The table below gives the volumes per atom of 18 crystals of four elements, which I calculated with r2SCAN in the unnamed plane-wave code. The mean atomic mass needs no calculation. I derived it from the formula of each crystal.

| crystal | structure | volume per atom (Å³) | mean atomic mass (u) |
|---|---|---|---|
| Ba2SrPt3Sb3 | R32 | 29.0 | 145.9 |
| TiRe3Te4S4 | R3m | 22.5 | 103.8 |
| Ti3W3SiGe2 | P-62m | 15.4 | 96.5 |
| GeSn2TeSe3 | P1 | 27.9 | 96.4 |
| Ba10Al10InSb | Pmm2 | 32.6 | 85.4 |
| Hf4TiC2N3 | R3m | 11.6 | 82.8 |
| TaFePb2O6 | Fm-3m | 12.8 | 74.7 |
| NiPtRu3Si5 | P4mm | 12.5 | 69.7 |
| ZrHfW2O8 | P2/m | 12.0 | 63.8 |
| NiCu2SnS4 | I-4 | 19.1 | 54.1 |
| Cs2LiLaF6 | Fm-3m | 18.1 | 52.6 |
| GaInAs2N4 | P3m1 | 13.8 | 48.8 |
| BaCaRu2O6 | Fm-3m | 12.4 | 47.6 |
| AlGaIn2O6 | P-6m2 | 11.2 | 42.2 |
| Si3GeSnC3 | P3m1 | 14.0 | 39.0 |
| Al2GaInN4 | Aem2 | 11.8 | 36.8 |
| ZnAl2SiO6 | P4/mmm | 9.5 | 24.3 |
| Li2VO2F | C2/m | 8.3 | 19.3 |

Crystals with a higher mean atomic mass mostly have a larger volume per atom as well. Hf4TiC2N3 goes against this. Its mean atomic mass is higher than that of Si3GeSnC3 (82.8 u against 39.0 u), yet its volume per atom is smaller (11.6 Å³ against 14.0 Å³). Taking only the 3 crystals that contain barium, the mean volume per atom is 24.7 Å³, compared with 14.7 Å³ for all other entries.

Whether all of these crystals can be made is not something these calculations show. Some of them exist only on paper.